We calculated electron affinity, band gap and ionisation energy for 6 films with (100) faces that contain arsenic. All values come from PBEsol calculations carried out in VASP 6.6.1. Before these calculations, all structures were relaxed with PBE.

```
crystal          crystal structure    film  electron affinity (eV)  band gap (eV)  ionisation energy (eV)
LiBeAs(100)                 P4/nmm   9.4 Å                   3.213          1.050                     4.3
Al3AsP2(100)                 I-4m2   5.9 Å                   5.176          0.339                     5.5
Al3AsN2(100)                  Imm2   9.9 Å                   3.932          1.275                     5.2
GaIn2SbAs2(100)               Imm2   8.8 Å                   4.045          0.828                     4.9
AlGa2SbAs2(100)               Imm2   8.4 Å                   4.147          0.677                     4.8
As2Te3(100)                   C2/m  20.9 Å                   4.375          0.476                     4.9
```

The band gap ranges from 0.339 eV for Al3AsP2(100) to 1.275 eV for Al3AsN2(100). There is a general tendency for a larger electron affinity to go with a smaller band gap. The tendency does not hold for Al3AsN2(100) and LiBeAs(100). Although the electron affinity of Al3AsN2(100) is larger (3.932 eV compared with 3.213 eV), its band gap of 1.275 eV is larger than the 1.050 eV of LiBeAs(100).